### Calculated defect formation energy and density of states near the Fermi level for nitrogen vacancies

This table covers 16 nitrogen vacancies. Listed are defect formation energy and density of states near the Fermi level, calculated at the PBEsol level with VASP 6.6.1.

```
crystal   crystal structure                                               defect  defect formation energy (eV)  DOS within 0.4 eV of the Fermi level (states/eV per atom)
Zr3Ti5N4               Amm2  N vacancy (next to 4 Ti and 2 Zr), cell of 23 atoms                           4.4                                                      0.642
TiMoN2                 P3m1            N vacancy (site 4 of 4), cell of 31 atoms                           3.3                                                      0.540
TaNbCN                  R3m                          N vacancy, cell of 27 atoms                           1.6                                                      0.323
HfTi5N6                P2/m            N vacancy (site 3 of 4), cell of 23 atoms                           2.9                                                      0.402
HfMoN2                P-6m2  N vacancy (next to 2 Hf and 3 Mo), cell of 31 atoms                           1.9                                                      0.461
Zr2TiN3               P-3m1           N vacancy (next to 6 Zr), cell of 23 atoms                           3.6                                                      0.391
TiNbCN                  R3m                          N vacancy, cell of 27 atoms                           2.1                                                      0.367
Zr3TiN4               Pm-3m  N vacancy (next to 2 Ti and 4 Zr), cell of 31 atoms                           3.2                                                      0.384
Ti2CN                  Amm2            N vacancy (site 2 of 3), cell of 23 atoms                           3.0                                                      0.300
Nb2WCN2                P3m1           N vacancy (next to 6 Nb), cell of 23 atoms                           4.7                                                      0.317
Zr6CN5                 P2/m            N vacancy (site 3 of 3), cell of 23 atoms                           3.5                                                      0.306
Al2PN                  R-3m                          N vacancy, cell of 27 atoms                           3.7                                                      0.321
HfTi3N4                R-3m           N vacancy (next to 6 Ti), cell of 31 atoms                           2.9                                                      0.391
TaNb3N4               P-6m2           N vacancy (next to 6 Nb), cell of 31 atoms                           3.3                                                      0.336
ScV4N5               P4/mmm            N vacancy (4-fold site), cell of 29 atoms                           3.3                                                      0.571
TaNbN2                 Pmma  N vacancy (next to 4 Nb and 2 Ta), cell of 31 atoms                           3.1                                                      0.280
```

In this table, defect formation energy and density of states near the Fermi level show no clear relation. The highest density of states near the Fermi level in the table belongs to the N vacancy in Zr3Ti5N4 at 0.642 states/eV per atom, the lowest to the N vacancy in TaNbN2 at 0.280 states/eV per atom. Mean density of states near the Fermi level is 0.323 states/eV per atom for the 5 crystals that contain carbon and 0.429 states/eV per atom for the rest. Defect energies are given for neutral defects, with atoms exchanged with the pure elements.